**Crystals of three elements: volume per atom and density**

The following values are calculated, not measured: volume per atom and density for 11 crystals of three elements, obtained with rigid-ion Morse in LAMMPS. Note that the mean atomic mass column comes from the chemical formula, not from the calculations.

```
crystal	structure	volume per atom (Å³)	density (g/cm³)	mean atomic mass (u)
ZnSiO3	Imm2	9.09	5.167	28.3
SiGe3O8	P2/m	9.13	5.665	31.2
MgZn2O3	Immm	9.21	6.103	33.8
ZrGeO4	P4/nbm	10.38	6.074	38.0
ZrTi3O8	P2/m	11.04	4.546	30.2
Mg3ZnO4	Pmm2	11.16	3.763	25.3
Mg2Zn5O7	Cm	11.78	4.907	34.8
MgZn2O3	C2	11.81	4.759	33.8
ZrTiO4	P2/c	12.84	4.378	33.8
BaCa3O4	C2/m	15.18	4.398	40.2
ZrSiO4	C2	24.34	2.084	30.6
```

The density and the volume per atom broadly move in opposite directions. Crystals with a higher density mostly have a smaller volume per atom. One departure from the trend: MgZn2O3 (Immm) has a higher density than ZnSiO3 (6.103 g/cm³ versus 5.167 g/cm³), while its volume per atom is larger (9.21 Å³ versus 9.09 Å³). Although MgZn2O3 (Immm) has the larger volume per atom, it is the denser of the two. The reason is its higher mean atomic mass, 33.8 u compared with 28.3 u for ZnSiO3, since density is mean atomic mass over volume per atom. The same departure from the tendency appears for Mg2Zn5O7 and ZrTi3O8. Although Mg2Zn5O7 has the higher density of the two (4.907 g/cm³ versus 4.546 g/cm³), its volume per atom is larger: 11.78 Å³ against 11.04 Å³. The higher density of Mg2Zn5O7 follows entirely from the masses involved. Its mean atomic mass is 34.8 u, against 30.2 u for ZrTi3O8, and this more than compensates for the larger volume per atom, density being mean atomic mass divided by volume per atom. Of the crystals listed, ZrSiO4 has the largest volume per atom, at 24.34 Å³, while ZnSiO3 has the smallest, at 9.09 Å³.